# Crystals of space group P4mm that contain silver and their calculated minimum optical phonon frequency and shear modulus

The following table summarises the minimum optical phonon frequency and shear modulus obtained so far for 12 crystals of space group P4mm that contain silver. Every value comes from a calculation with EAM, run in LAMMPS 22 Jul 2025.

| crystal | min. optical phonon at Γ (cm⁻¹) | shear modulus (GPa) |
|---|---|---|
| Ti7Al4Ag3 | 25.5 | 24.8 |
| Mg3Ag13 | 38.5 | 22.4 |
| Ag2Au3Pt | 38.6 | 32.6 |
| CoCu2Ag3 | 69.3 | 32.6 |
| Ag3Au2Pd3 | 70.1 | 37.5 |
| Cu3Ag3Au2 | 74.7 | 34.8 |
| Fe2Ag3Pd3 | 90.5 | 49.0 |
| CoCuAg2 | 90.8 | 40.6 |
| NiCu2Ag | 91.2 | 29.1 |
| Co2CuAg | 96.2 | 44.5 |
| Co2NiAg | 97.8 | 46.3 |
| Fe2Co3Ag3 | 107.1 | 49.1 |

The highest minimum optical phonon frequency in the table belongs to Fe2Co3Ag3 (107.1 cm⁻¹), and the lowest to Ti7Al4Ag3 (25.5 cm⁻¹). The table suggests that a higher minimum optical phonon frequency goes, more often than not, with a higher shear modulus.

This tendency does not hold everywhere. NiCu2Ag has a higher minimum optical phonon frequency than Ag3Au2Pd3 (91.2 cm⁻¹ against 70.1 cm⁻¹), yet its shear modulus of 29.1 GPa is lower than the 37.5 GPa of Ag3Au2Pd3. Another pair that departs from the tendency is Co2CuAg and Fe2Ag3Pd3. Although the minimum optical phonon frequency of Co2CuAg is higher, at 96.2 cm⁻¹ compared with 90.5 cm⁻¹, its shear modulus is lower, with 44.5 GPa against 49.0 GPa for Fe2Ag3Pd3. Although the minimum optical phonon frequency of Fe2Ag3Pd3 (90.5 cm⁻¹) is very close to that of NiCu2Ag (91.2 cm⁻¹), the two differ clearly in shear modulus, with 49.0 GPa against 29.1 GPa. The mean minimum optical phonon frequency of the 5 crystals that contain cobalt is 92.2 cm⁻¹. The crystals that remain have a mean minimum optical phonon frequency of 61.3 cm⁻¹.